### Band gap and elastic constant C33 of crystals that contain bromine from calculation

Listed below are 18 crystals that contain bromine, each with its band gap and elastic constant C33 as calculated with PBE in VASP.

```
crystal,structure,band gap (eV),C33 (GPa)
ScV2BrN2,P-6m2,0.000,375
Sc2PBrCl2,P4/mmm,0.000,174
CsScPBr,R3m,1.801,63
Na6IBrO2,P4/mmm,1.902,57
RbPb2PBr2,P-6m2,0.281,57
BaYbPBr,R3m,1.385,48
SrLi4S2Br2,P4/mmm,2.659,43
SrLi4Se2Br2,P4/mmm,2.698,40
K6IBrO2,P4/mmm,0.940,39
SrLi4Te2Br2,P4/mmm,2.303,39
CsBa2AsBr2,P-6m2,1.011,38
RbKBr2,P4/mmm,3.888,36
K2IBr,P4/mmm,3.125,34
CsCaIBr2,P4/mmm,4.123,34
CsRbBr2,P4/mmm,4.076,30
Tl3I2Br,P-6m2,2.010,26
RbKIBr,P4/mmm,3.976,24
Cs3Br2Cl,P-6m2,4.328,23
```

- As a rule, the band gap tends to be smaller where the elastic constant C33 is higher.
- Against this tendency, Na6IBrO2 has a higher elastic constant C33 than K6IBrO2 (57 GPa against 39 GPa) but a larger band gap (1.902 eV against 0.940 eV).
- On average, the elastic constant C33 is 204 GPa for the 3 crystals that contain scandium, against 38 GPa for the rest.
- In the series SrLi4S2Br2 43 GPa, SrLi4Se2Br2 40 GPa, SrLi4Te2Br2 39 GPa, the elastic constant C33 decreases steadily from one member to the next.

Calculations with PBE usually give band gaps smaller than those measured. These calculations leave open whether all of the crystals can be made. Some of them exist only on paper.